Calculated band gap, mean nearest-neighbour distance and surface energy for films with (11-20) faces that contain tellurium

Using the unnamed code with PBE, I calculated the band gap, mean nearest-neighbour distance and surface energy of 8 films with (11-20) faces that contain tellurium, as listed below.

| crystal | crystal structure | film | band gap (eV) | mean nearest-neighbour distance (Å) | surface energy (J/m²) |
|---|---|---|---|---|---|
| ZnBe3Te2S2(11-20) | R3m | 9.6 Å | 1.808 | 2.22 | 0.28 |
| Hg3TeS2(11-20) | P3m1 | 8.8 Å | 0.740 | 2.56 | 0.06 |
| GeTe(11-20) | R3m | 4.2 Å | 0.551 | 2.80 | 0.18 |
| CrAgTe2(11-20) | R3m | 8.2 Å | 0.000 | 2.68 | 0.33 |
| AlAgTe2(11-20) | R-3m | 6.1 Å | 0.000 | 2.78 | 0.42 |
| Cd3TeS2(11-20) | P-3m1 | 6.0 Å | 0.000 | 2.75 | 0.51 |
| LiGaTe2(11-20) | R3m | 15.4 Å | 0.437 | 2.60 | 0.14 |
| PtTeSe(11-20) | P3m1 | 7.8 Å | 0.000 | 2.54 | 0.77 |

Crystals with a higher surface energy mostly had a smaller band gap. This did not hold for ZnBe3Te2S2(11-20) compared with LiGaTe2(11-20). With a higher surface energy of 0.28 J/m² against 0.14 J/m², ZnBe3Te2S2(11-20) still had a larger band gap, 1.808 eV against 0.437 eV. For the 3 crystals that contain sulfur, the band gap averaged 0.849 eV, compared with 0.198 eV for the remaining ones.